**Calculated bulk modulus and Young's modulus for crystals that contain magnesium**

This data set contains 10 crystals that contain magnesium. For each, MACE 0.3.16 with MACE-MPA-0 provides the calculated bulk modulus and Young's modulus.

```json
[
  {"crystal": "CaMg4Mn (P-6m2)", "bulk modulus (GPa)": 30, "Young's modulus (GPa)": 26},
  {"crystal": "MgZn2CdTe4 (P3m1)", "bulk modulus (GPa)": 40, "Young's modulus (GPa)": 42},
  {"crystal": "LiMg2Sc3In2 (P-4m2)", "bulk modulus (GPa)": 50, "Young's modulus (GPa)": 79},
  {"crystal": "MgBi2O6 (P-42_1m)", "bulk modulus (GPa)": 108, "Young's modulus (GPa)": 119},
  {"crystal": "Mg2ZnHgO4 (Imm2)", "bulk modulus (GPa)": 122, "Young's modulus (GPa)": 129},
  {"crystal": "MgZn8CuO10 (C222)", "bulk modulus (GPa)": 123, "Young's modulus (GPa)": 100},
  {"crystal": "CaMgRh4O8 (F-43m)", "bulk modulus (GPa)": 149, "Young's modulus (GPa)": 77},
  {"crystal": "MgZnO2 (R-3m)", "bulk modulus (GPa)": 161, "Young's modulus (GPa)": 198},
  {"crystal": "MgAl3GaCuO8 (R3m)", "bulk modulus (GPa)": 172, "Young's modulus (GPa)": 206},
  {"crystal": "BaMgPt6O8 (Pm-3)", "bulk modulus (GPa)": 179, "Young's modulus (GPa)": 167}
]
```

BaMgPt6O8 has the highest bulk modulus in the table, at 179 GPa, and CaMg4Mn has the lowest, at 30 GPa. In most cases, a crystal whose Young's modulus is higher also has a higher bulk modulus.

The tendency does not hold for MgBi2O6 and CaMgRh4O8. Although MgBi2O6 has a higher Young's modulus (119 GPa, against 77 GPa for CaMgRh4O8), its bulk modulus of 108 GPa is lower than the 149 GPa of CaMgRh4O8. The mean bulk modulus is 145 GPa among the 7 crystals that contain oxygen and 40 GPa among the others.